Crystals of two elements: density, volume per atom and maximum atomic spin moment

The density, volume per atom and maximum atomic spin moment of 12 crystals of two elements were calculated with Quantum ESPRESSO at the PBEsol level and are collected in the table. The mean atomic mass column is derived from the formula and is not a result of the runs.

| crystal | mean atomic mass (u) | density (g/cm³) | volume per atom (Å³) | max. spin moment of an atom (μB) |
|---|---|---|---|---|
| Fe3Ge (Cu3Au type) | 60.04 | 8.7 | 11.5 | 2.155 |
| VSe (NiAs type) | 64.96 | 6.5 | 16.6 | 1.718 |
| MnO2 (Pnnm) | 28.98 | 5.3 | 9.0 | 2.160 |
| Cu2Br3 (R-3c) | 73.36 | 5.9 | 20.8 | 0.128 |
| TiCu (CsCl type) | 55.71 | 6.6 | 14.0 | 0.538 |
| FeIr (R-3m) | 124.03 | 16.1 | 12.8 | 2.535 |
| YNi5 (P6/mmm) | 63.73 | 8.1 | 13.0 | 0.371 |
| Fe2O3 (R-3c) | 31.94 | 6.3 | 8.4 | 0.864 |
| TaCo (CsCl type) | 119.94 | 14.3 | 13.9 | 1.149 |
| MnS2 (Fd-3m) | 39.69 | 3.9 | 17.1 | 2.626 |
| MnAu (C2/m) | 125.95 | 13.6 | 15.4 | 3.562 |
| CrGe (zinc blende) | 62.31 | 5.0 | 20.8 | 2.140 |

The mean atomic mass generally follows the density: where one is higher, the other is usually higher. The tendency does not hold for Fe3Ge against Cu2Br3: the density is higher for Fe3Ge (8.7 g/cm³ against 5.9 g/cm³), whereas its mean atomic mass is lower (60.04 u against 73.36 u). With a volume per atom of 20.8 Å³ against 11.5 Å³ for Fe3Ge, Cu2Br3 ends up less dense even though its atoms are heavier. The highest density belongs to FeIr (16.1 g/cm³), the lowest density to MnS2 (3.9 g/cm³).